### Data on films with (11-20) faces: minimum direct gap and ionisation energy

The table below lists the minimum direct gap and ionisation energy of 18 films with (11-20) faces, all calculated with LDA in VASP. Before these calculations, all structures were relaxed with PBEsol.

| crystal | crystal structure | film | minimum direct gap (eV) | ionisation energy (eV) |
|---|---|---|---|---|
| SrCdF4(11-20) | R-3m | 7.9 Å | 4.2 | 7.01 |
| GaAlN2(11-20) | P3m1 | 6.3 Å | 2.2 | 6.15 |
| SiGe(11-20) | wurtzite | 7.8 Å, H-capped | 2.0 | 4.90 |
| ScGaN2(11-20) | P3m1 | 6.7 Å | 2.0 | 4.77 |
| Pb2SeS(11-20) | R-3m | 8.5 Å | 1.1 | 4.87 |
| CdHgTeSe(11-20) | P3m1 | 8.9 Å | 0.9 | 5.62 |
| CuH(11-20) | wurtzite | 8.5 Å | 0.9 | 4.81 |
| GaSb(11-20) | wurtzite | 6.5 Å | 0.9 | 5.12 |
| ZnGeN2(11-20) | R3m | 4.8 Å | 0.8 | 5.92 |
| GaInSbAs(11-20) | R3m | 8.6 Å | 0.8 | 4.92 |
| GaInN2(11-20) | P3m1 | 10.1 Å | 0.7 | 5.72 |
| In2TeC(11-20) | R3m | 7.9 Å | 0.7 | 5.08 |
| BaTlSiH(11-20) | P3m1 | 11.3 Å | 0.7 | 3.92 |
| GeSn(11-20) | P3m1 | 8.6 Å, H-capped | 0.5 | 4.60 |
| AlBSbAs(11-20) | P3m1 | 7.5 Å | 0.5 | 4.71 |
| NaBiS2(11-20) | R-3m | 6.0 Å | 0.4 | 4.73 |
| Al2AsP(11-20) | R3m | 5.9 Å | 0.3 | 5.63 |
| LiBiO3(11-20) | R-3c | 10.8 Å | 0.2 | 7.63 |

Across these entries, the minimum direct gap does not follow the ionisation energy in any recognizable way. At one end of the range stands LiBiO3(11-20), whose ionisation energy of 7.63 eV is the highest in the table, and at the other end BaTlSiH(11-20), with 3.92 eV.